## Calculated band gap, energy above the bulk, layer spacing and mean nearest-neighbour distance for sheets that contain sulfur

What follows is a table of 9 sheets that contain sulfur with their band gap, energy above the bulk, layer spacing and mean nearest-neighbour distance. None of the values is measured. All were calculated at the r2SCAN+rVV10 level using the unnamed plane-wave code.

```
crystal         form  band gap (eV)  energy above the bulk (J/m²)  layer spacing (Å)  mean nearest-neighbour distance (Å)
In2SeS      2 layers          1.661                         0.244               8.34                                2.554
AgBP2S6     3 layers          1.388                         0.245               6.40                                2.039
GaIn3Se3S   2 layers          1.580                         0.254               8.27                                2.521
SnSeS       2 layers          1.107                         0.282               6.12                                2.627
ZrSnS4      3 layers          0.501                         0.282               5.93                                2.556
Ge2SnSe3S3  2 layers          0.495                         0.294               6.09                                2.495
MoSeS       3 layers          1.086                         0.367               6.43                                2.442
WS2         3 layers          1.341                         0.374               6.25                                2.406
Pt4SeS3O4   2 layers          0.000                         1.000               4.53                                2.209
```

The highest energy above the bulk in the table belongs to Pt4SeS3O4, at 1.000 J/m², and the lowest to In2SeS, at 0.244 J/m². The energy above the bulk and the band gap tend to run against each other. Where the energy above the bulk is higher, the band gap is mostly smaller. WS2 does not fit this tendency: its energy above the bulk is higher than that of ZrSnS4 (0.374 J/m² against 0.282 J/m²), yet its band gap is larger (1.341 eV against 0.501 eV).